Status of the mean nearest-neighbour distance and density of states near the Fermi level calculations for films that contain boron

In this round I calculated mean nearest-neighbour distance and density of states near the Fermi level for 10 films that contain boron using VASP with PBEsol, and I list the values here.

\begin{tabular}{lrrrr}
\hline
crystal & crystal structure & film & mean nearest-neighbour distance (Å) & DOS within 0.2 eV of the Fermi level (states/eV per atom) \\
\hline
Co2B(101) & I4/mcm & 8.0 Å & 2.046 & 1.204 \\
LaCo2B2(100) & I4/mmm & 7.1 Å & 2.111 & 0.729 \\
V3B2(100) & P4/mbm & 8.5 Å & 2.025 & 0.692 \\
FeNiB2(110) & Amm2 & 4.1 Å & 1.882 & 0.661 \\
ScB2(11-20) & P6/mmm & 6.3 Å & 1.942 & 0.605 \\
Ta3B4(010) & Immm & 6.5 Å & 2.019 & 0.513 \\
LiB2C4(010) & Amm2 & 11.8 Å & 1.569 & 0.428 \\
OsB2(100) & Pmmn & 7.2 Å & 1.896 & 0.316 \\
InBSbN(11-20) & P3m1 & 5.4 Å & 1.812 & 0.218 \\
GdB12(001) & Fm-3m & 11.2 Å & 1.763 & 0.189 \\
\hline
\end{tabular}

As far as I can see, the mean nearest-neighbour distance tends to follow the density of states near the Fermi level: where the density of states near the Fermi level is higher, the mean nearest-neighbour distance is usually larger too. The trend does not hold for FeNiB2(110) and Ta3B4(010). Although the density of states near the Fermi level of FeNiB2(110) is higher (0.661 states/eV per atom compared with 0.513 states/eV per atom), its mean nearest-neighbour distance of 1.882 Å is smaller than the 2.019 Å of Ta3B4(010). I see a further case with LiB2C4(010) and InBSbN(11-20): LiB2C4(010) has the higher density of states near the Fermi level (0.428 states/eV per atom, compared with 0.218 states/eV per atom for InBSbN(11-20)), but its mean nearest-neighbour distance is smaller, at 1.569 Å against 1.812 Å. I find the highest density of states near the Fermi level for Co2B(101), at 1.204 states/eV per atom, and the lowest density of states near the Fermi level for GdB12(001), at 0.189 states/eV per atom.